Crystals of space group Amm2 that contain oxygen and their computed effective hole mass and band gap

We calculated effective hole mass and band gap for 7 crystals of space group Amm2 that contain oxygen. The method was PBE, and the program was VASP. The crystal structures were relaxed beforehand with PBEsol. The mean atomic mass comes directly from the formula, not from the calculations.

| crystal | hole mass (mₑ) | mean atomic mass (u) | band gap (eV) |
|---|---|---|---|
| BaSrHf2O6 | 0.90 | 67.79 | 2.892 |
| NbSn2SbO6 | 0.58 | 54.81 | 1.200 |
| CaZr2PbO6 | 0.72 | 52.57 | 3.300 |
| SrTi2PbO6 | 0.64 | 48.65 | 1.683 |
| MgZnCd2O4 | 0.31 | 47.31 | 0.456 |
| NbGe2SbO6 | 0.69 | 45.59 | 1.661 |
| MgZn2CdO4 | 0.52 | 41.43 | 0.763 |

Of all entries, BaSrHf2O6 has the largest effective hole mass (0.90 mₑ). MgZnCd2O4 has the smallest (0.31 mₑ). On the whole, the band gap follows the effective hole mass upward. BaSrHf2O6 and CaZr2PbO6 go against the tendency. The effective hole mass is larger for BaSrHf2O6, at 0.90 mₑ against 0.72 mₑ. Its band gap is still smaller, at 2.892 eV against 3.300 eV.

The band gaps here come from PBE. They are usually smaller than measured values.